Calculations with PBE+U, run in VASP 6.6.1, supply the volume per atom, maximum atomic spin moment and formation energy of the 8 crystals that contain antimony in the table. The mean atomic mass in the table follows from the formula and not from the calculations.

| crystal | volume per atom (Å³) | max. spin moment of an atom (μB) | formation energy (eV/atom) | mean atomic mass (u) |
|---|---|---|---|---|
| VPbSbO5 (P-1) | 17.10 | 0.0 | -2.04 | 57.5 |
| MnCoSbO6 (P4_2nm) | 10.70 | 3.2 | -1.67 | 36.8 |
| La2MnSbO7 (Imma) | 13.82 | 4.0 | -2.92 | 51.5 |
| NaMnSbO4 (P4_322) | 13.15 | 4.6 | -2.00 | 37.7 |
| Eu3Cu3Sb4 (I-43d) | 24.80 | 6.7 | -0.55 | 113.4 |
| Eu2Mg3Sb4 (Cmce) | 27.64 | 6.7 | -0.69 | 96.0 |
| Gd3Au3Sb4 (I-43d) | 25.07 | 6.9 | -0.83 | 155.0 |
| GdCoSb (Pnma) | 20.74 | 7.0 | -0.63 | 112.6 |

Eu3Cu3Sb4 has the highest formation energy in the table, -0.55 eV/atom, and La2MnSbO7 the lowest, -2.92 eV/atom. On the whole, the formation energy grows with the maximum atomic spin moment: where the maximum atomic spin moment is larger, the formation energy is mostly higher too. Compare Gd3Au3Sb4 with Eu3Cu3Sb4: the maximum atomic spin moment of Gd3Au3Sb4, 6.9 μB, exceeds that of Eu3Cu3Sb4, 6.7 μB, yet the formation energy of Gd3Au3Sb4, -0.83 eV/atom, is lower than the -0.55 eV/atom of Eu3Cu3Sb4. Averaged over the 4 crystals that contain oxygen, the formation energy comes to -2.16 eV/atom, compared with -0.68 eV/atom for the rest.